# Minimum direct gaps in a set of crystals of space group R3m

This table presents the minimum direct gaps of 8 crystals of space group R3m. The values were computed with WC using ABINIT. The underlying structures are those obtained from an earlier relaxation with r2SCAN. The mean atomic mass given in the table is derived from the composition rather than from the calculations.

| crystal | mean atomic mass (u) | minimum direct gap (eV) |
|---|---|---|
| Na2Hf3Cl8 | 66.54 | 0.413 |
| LuGaO3 | 58.54 | 1.355 |
| Zn3Be2TeS4 | 47.00 | 1.287 |
| BaTiO3 | 46.64 | 2.654 |
| GaInO3 | 46.51 | 0.749 |
| KNbO3 | 36.00 | 3.206 |
| CaTiO3 | 27.19 | 2.994 |
| SiC | 20.05 | 3.202 |

The extremes of the minimum direct gap in this set are KNbO3, at 3.206 eV, and Na2Hf3Cl8, at 0.413 eV, the former being the largest and the latter the smallest. As a rule, those crystals whose minimum direct gap is larger have a mean atomic mass that is lower. Not every pair follows the trend. LuGaO3, whose minimum direct gap is larger than that of GaInO3 (1.355 eV versus 0.749 eV), has a mean atomic mass of 58.54 u, which is higher than the 46.51 u found for GaInO3.